Ionisation energy, minimum direct gap and mean nearest-neighbour distance of films with (11-20) faces

The table gives calculated ionisation energy, minimum direct gap and mean nearest-neighbour distance for 13 films with (11-20) faces. The calculations were done in GPAW 26.7.0 at the PBEsol level.

| crystal | crystal structure | film | ionisation energy (eV) | minimum direct gap (eV) | mean nearest-neighbour distance (Å) |
|---|---|---|---|---|---|
| Zn2TeS(11-20) | P3m1 | 6.1 Å | 5.645 | 2.2 | 2.349 |
| ZnCdTe2(11-20) | P3m1 | 8.8 Å | 5.392 | 1.8 | 2.633 |
| Zn2SeS(11-20) | P3m1 | 3.9 Å | 6.154 | 3.0 | 2.274 |
| Al5Sb3P2(11-20) | – | 11 Å, P at the surface | 5.390 | 1.4 | 2.476 |
| AlAs(11-20) | wurtzite | 16.2 Å | 5.348 | 1.6 | 2.443 |
| KZnP(11-20) | – | 8 Å, K at the surface | 3.849 | 1.4 | 2.541 |
| KNaZn2P2(11-20) | – | 8 Å, Na at the surface | 4.663 | 1.5 | 2.523 |
| Mg2AsI(11-20) | R3m | 11.0 Å | 4.963 | 1.2 | 2.587 |
| InBAsP(11-20) | P3m1 | 7.4 Å | 4.891 | 1.1 | 2.107 |
| Zn4Te2SeS(11-20) | P3m1 | 4.1 Å | 5.822 | 2.8 | 2.389 |
| Si2PbC3(11-20) | P3m1 | 6.6 Å | 5.090 | 0.4 | 1.891 |
| In2SbP(11-20) | P3m1 | 6.6 Å | 5.053 | 1.0 | 2.597 |
| K4ZnAsP(11-20) | R3m | 14.1 Å | 2.869 | 0.5 | 2.793 |

Of all the crystals in the table, Zn2SeS(11-20) has the largest minimum direct gap (3.0 eV) and Si2PbC3(11-20) the smallest (0.4 eV). When we compare the ionisation energy with the minimum direct gap, we see that a higher ionisation energy usually comes with a larger minimum direct gap. This does not hold for Si2PbC3(11-20) and KZnP(11-20), though: the ionisation energy of Si2PbC3(11-20) is higher (5.090 eV compared with 3.849 eV), yet its minimum direct gap is smaller than that of KZnP(11-20) (0.4 eV compared with 1.4 eV). The 3 crystals that contain sulfur have a mean minimum direct gap of 2.7 eV, compared with 1.2 eV for the others.